Calculated maximum atomic spin moment and ionisation energy of single layers

The table below lists the maximum atomic spin moment and ionisation energy of 11 single layers, calculated with HSEsol in VASP 6.6.1. Before these calculations, all structures had been relaxed with PBEsol.

| crystal | max. spin moment of an atom (μB) | ionisation energy (eV) |
|---|---|---|
| NiCl2O8 | 1.7 | 9.97 |
| CuF2 | 0.8 | 9.95 |
| NiI2O8 | 1.7 | 9.75 |
| CrCl3 | 3.0 | 8.40 |
| NiCl2 | 1.6 | 7.97 |
| CoCl2 | 2.6 | 7.75 |
| CrBr2Cl | 3.0 | 7.75 |
| TiMnCl6 | 4.5 | 7.67 |
| CrBr3 | 3.0 | 7.53 |
| CrI3 | 3.2 | 6.36 |
| MnBi2S4 | 4.5 | 6.22 |

Averaged over the 3 crystals that contain nickel, the maximum atomic spin moment is 1.7 μB. The remaining crystals average 3.1 μB. Sorting the table by maximum atomic spin moment shows the ionisation energy generally decreasing, with some exceptions. The tendency does not hold for CrCl3 and CoCl2. The maximum atomic spin moment is 3.0 μB for CrCl3 and 2.6 μB for CoCl2, while the ionisation energy is 8.40 eV and 7.75 eV respectively, so the ionisation energy of CrCl3 is higher.